### Computed minimum direct gap, ionisation energy and electron affinity of films that contain germanium

For 15 films that contain germanium we calculated the minimum direct gap, ionisation energy and electron affinity with LDA in SIESTA 5.4.2, and the results are gathered in the table below. Before these calculations, all structures were relaxed with r2SCAN.

| crystal | crystal structure | film | minimum direct gap (eV) | ionisation energy (eV) | electron affinity (eV) |
|---|---|---|---|---|---|
| Ge4SnTe4Se(11-20) | R3m | 6.3 Å | 0.82 | 5.2 | 4.47 |
| LiGe2N3(110) | Cmc2_1 | 14.3 Å | 2.63 | 5.9 | 3.30 |
| MgSc2GeO6(010) | P2_1/c | 10.6 Å | 3.04 | 6.5 | 3.50 |
| Ge3C2(110) | Imm2 | 11.4 Å | 0.27 | 4.8 | 4.58 |
| Ca2Ge(010) | Pnma | 4.8 Å | 0.34 | 1.1 | 0.82 |
| Sc2GeTe3Se(010) | Imm2 | 14.5 Å | 0.50 | 4.8 | 4.44 |
| GeSnSb2Te5(010) | Cm | 12.4 Å | 0.60 | 4.8 | 4.21 |
| Ge3N4(0001) | P6_3/m | 4.6 Å | 0.46 | 6.2 | 5.78 |
| Ge2SnO6(001) | C2/c | 5.3 Å | 1.28 | 7.3 | 6.02 |
| HfGeN2O(010) | Cc | 12.3 Å | 1.96 | 4.9 | 2.93 |
| Ge2N2O(110) | Cmc2_1 | 9.8 Å | 2.19 | 6.7 | 4.68 |
| Al4GeO8(001) | C2/m | 22.7 Å | 2.05 | 6.9 | 4.87 |
| GeSnSeS(11-20) | R3m | 8.0 Å | 1.16 | 4.9 | 4.00 |
| SiGe(10-10) | wurtzite | 6.8 Å, H-capped | 1.09 | 4.6 | 3.56 |
| GeO2(101) | rutile | 9.7 Å | 1.40 | 7.5 | 6.08 |

- Looking at the ionisation energy, the values span from 1.1 eV for Ca2Ge(010) to 7.5 eV for GeO2(101).
- As a rule of thumb for this table, a larger electron affinity goes along with a higher ionisation energy, though not in every case.
- Ge3C2(110) and MgSc2GeO6(010) break the pattern: Ge3C2(110) has the larger electron affinity of the two (4.58 eV versus 3.50 eV), and still its ionisation energy (4.8 eV) is lower than that of MgSc2GeO6(010) (6.5 eV).
- For the 6 crystals that contain oxygen, the ionisation energy averages 6.6 eV, whereas the other crystals come to 4.7 eV on average.